# Results for point defects in crystals that contain sulfur, maximum gap near the Fermi level and maximum atomic spin moment

All 6 point defects in crystals that contain sulfur in the table were run through VASP 6.6.1 with PBE+D3(BJ) to obtain their maximum gap near the Fermi level and maximum atomic spin moment.

```
crystal  crystal structure                                                                  defect  max. gap near the Fermi level (eV)  max. spin moment of an atom (μB)
MoS2              P6_3/mmc      Bi-doped, +1% biaxial strain in the (0001) plane, cell of 24 atoms                               0.219                             0.197
SnS2             CdI2 type  Sn vacancy, −2.4% biaxial strain in the (0001) plane, cell of 26 atoms                               0.288                             0.298
GaS                   R-3m                                              Pb-doped, cell of 28 atoms                               0.509                             0.165
ZrHfS4               P-3m1                               S vacancy (site 4 of 4), cell of 35 atoms                               0.653                             0.007
Al4Se3S               P3m1                                                                  25% As                               0.737                             0.159
Al2SeS                 R3m                    Al vacancy (next to 1 Al and 3 Se), cell of 27 atoms                               1.647                             0.046
```

Crystals with a larger maximum atomic spin moment tend to have a smaller maximum gap near the Fermi level, though not in every case. Not every pair follows the tendency. The maximum atomic spin moment of the Sn vacancy in SnS2 is larger than that of Bi-doped MoS2 (0.298 μB versus 0.197 μB), while its maximum gap near the Fermi level of 0.288 eV is larger than the 0.219 eV of Bi-doped MoS2. Range of maximum gap near the Fermi level: from 0.219 eV for Bi-doped MoS2 up to 1.647 eV for the Al vacancy in Al2SeS.